# Crystals that contain fluorine compared by bulk modulus, effective electron mass and band gap

Each of the 9 crystals that contain fluorine in the table has its bulk modulus, effective electron mass and band gap listed, as calculated with PBE in CP2K 2026.2.

| crystal | structure | bulk modulus (GPa) | electron mass (mₑ) | band gap (eV) |
|---|---|---|---|---|
| CsNaPb2F6 | R3 | 32.0 | 0.7 | 3.7 |
| Cs2SrPbF6 | Fm-3m | 38.3 | 1.0 | 4.9 |
| NaLi2F3 | Immm | 54.7 | 0.7 | 7.2 |
| NaInF4 | R-3m | 57.6 | 0.6 | 3.9 |
| LaLuF6 | P2/m | 67.4 | 0.6 | 6.9 |
| CaPbF4 | R-3m | 70.1 | 0.6 | 4.6 |
| Cd2SnF6 | Cmmm | 84.3 | 0.6 | 2.2 |
| LuYF6 | P2/m | 84.6 | 0.5 | 7.1 |
| ZnF2 | rutile | 92.2 | 0.4 | 3.4 |

The bulk modulus and the effective electron mass tend to move in opposite directions: a higher bulk modulus usually comes with a smaller effective electron mass. An exception appears with Cs2SrPbF6 (bulk modulus 38.3 GPa, effective electron mass 1.0 mₑ) and CsNaPb2F6 (bulk modulus 32.0 GPa, effective electron mass 0.7 mₑ): the crystal with the higher bulk modulus, Cs2SrPbF6, has the larger effective electron mass. For the 3 crystals that contain lead, the mean bulk modulus is 46.8 GPa. For all other crystals it is 73.5 GPa. No crystal here exceeds the bulk modulus of ZnF2, which is 92.2 GPa, and none falls below that of CsNaPb2F6, which is 32.0 GPa.